### Titanium vacancies: calculated outward shift of the neighbours, density of states near the Fermi level and maximum shift of a host atom

This table collects calculated outward shift of the neighbours, density of states near the Fermi level and maximum shift of a host atom for 17 titanium vacancies, obtained with PBEsol in GPAW.

```
crystal,crystal structure,defect,mean outward shift of neighbours (Å),DOS within 0.4 eV of the Fermi level (states/eV per atom),max. shift of a host atom (Å)
Ti3NbSi2C2,Pmm2,"Ti vacancy (site 1 of 3), cell of 31 atoms",0.188,0.65,0.21
ZrHfTiN3,P3m1,"Ti vacancy, cell of 23 atoms",0.091,0.30,0.09
ZrTi3P2Te4,–,"Ti vacancy (site 3 of 3), sheet, cell of 19 atoms",0.069,0.53,0.65
LiTi2S4,spinel,"Ti vacancy, cell of 27 atoms",0.062,0.14,0.20
Ti,fcc,"Ti vacancy, cell of 26 atoms",0.043,1.58,0.04
TiTaAl2,Pmmm,"Ti vacancy, cell of 31 atoms",-0.022,0.66,0.04
TiAl2Cu,P4/mmm,"Ti vacancy, cell of 31 atoms",-0.025,0.48,0.04
TiCo2,cubic Laves,"Ti vacancy, cell of 23 atoms",-0.036,1.42,0.25
Ti3Al8Mo,Amm2,"Ti vacancy (site 3 of 3), cell of 35 atoms",-0.036,0.51,0.10
TiSi2,Fddd,"Ti vacancy, cell of 35 atoms",-0.041,0.41,0.13
TiH2,fluorite,"Ti vacancy, cell of 47 atoms",-0.046,0.42,0.05
Ti4Si7Ge,C2,"Ti vacancy (site 3 of 3), cell of 23 atoms",-0.048,0.45,0.16
TiSiGe,F222,"Ti vacancy (next to 6 Ge and 4 Si), cell of 35 atoms",-0.049,0.43,0.12
TiWSi4,F222,"Ti vacancy, cell of 35 atoms",-0.049,0.32,0.15
Ti4Si3Ge,P2/m,"Ti vacancy (site 2 of 2), cell of 31 atoms",-0.055,0.63,0.11
Ti2Ga,P6_3/mmc,"Ti vacancy (11-fold site), cell of 35 atoms",-0.059,1.08,0.16
TiGa3,Cu3Au type,"Ti vacancy, cell of 31 atoms",-0.070,0.45,0.07
```

Within this table, the outward shift of the neighbours cannot be read from the maximum shift of a host atom.